The table lists 8 crystals that contain germanium with their formation energy and mean nearest-neighbour distance. All values were calculated with PBEsol in VASP.

```
crystal              formation energy (eV/atom)  mean nearest-neighbour distance (Å)
SiGePb (Imma)                              0.28                                 2.49
Ge5Se3S2 (C2/m)                           -0.25                                 2.70
CaZn2Ge2 (P4/nmm)                         -0.36                                 2.62
Fe6Si3GeSn2 (P-6m2)                       -0.27                                 2.39
TiNbSiGe (Pmmm)                           -0.45                                 2.61
MnCoSiGe (P2_1)                           -0.39                                 2.32
ZrPtGe3S7 (I4mm)                          -0.30                                 2.37
NiPtSiGe (P2_1)                           -0.37                                 2.40
```

At the top of the range in mean nearest-neighbour distance is Ge5Se3S2, with 2.70 Å. At the bottom is MnCoSiGe, with 2.32 Å. Here the formation energy and the mean nearest-neighbour distance seem unrelated. Neither tracks the other in a clear way.